We calculated the band gap, mean nearest-neighbour distance and formation energy of 12 crystals that contain gallium using r2SCAN+D3(BJ) as implemented in VASP 6.6.1. The table below collects the values. Unlike the other columns, the mean atomic mass required no calculation beyond the formula.

| crystal | band gap (eV) | mean atomic mass (u) | mean nearest-neighbour distance (Å) | formation energy (eV/atom) |
|---|---|---|---|---|
| Ga3Tl3TeSe5 (Cm) | 0.494 | 112.1 | 2.51 | −0.432 |
| Ga3SbTe6 (R3m) | 0.000 | 109.7 | 2.82 | −0.190 |
| Ga2In2Sb3As (Pm) | 0.000 | 101.2 | 2.60 | −0.230 |
| Ga3Te2Se (C2/m) | 1.250 | 90.6 | 2.50 | −0.485 |
| GaInSe2 (P4/mmm) | 0.000 | 85.6 | 2.82 | −0.473 |
| Ga3InSe4 (Cm) | 1.157 | 80.0 | 2.47 | −0.657 |
| Ga6TeSe5 (Cm) | 1.272 | 78.4 | 2.46 | −0.624 |
| NaGaTeSe (P-6m2) | 0.000 | 74.8 | 2.63 | −0.248 |
| Ga4TeSeS2 (P3m1) | 0.836 | 68.7 | 2.43 | −0.630 |
| Al4GaAs3N2 (I-4m2) | 1.429 | 43.0 | 2.20 | −0.561 |
| AlGaO3 (Cmc2_1) | 3.823 | 28.9 | 1.83 | −2.647 |
| MgGa2SiO6 (P-6m2) | 1.424 | 28.8 | 1.81 | −2.277 |

Where the band gap was larger, the mean nearest-neighbour distance was usually smaller. One exception was Ga3Te2Se compared with Ga4TeSeS2. Its band gap was larger, at 1.250 eV versus 0.836 eV, but its mean nearest-neighbour distance, at 2.50 Å, was larger than the 2.43 Å of Ga4TeSeS2.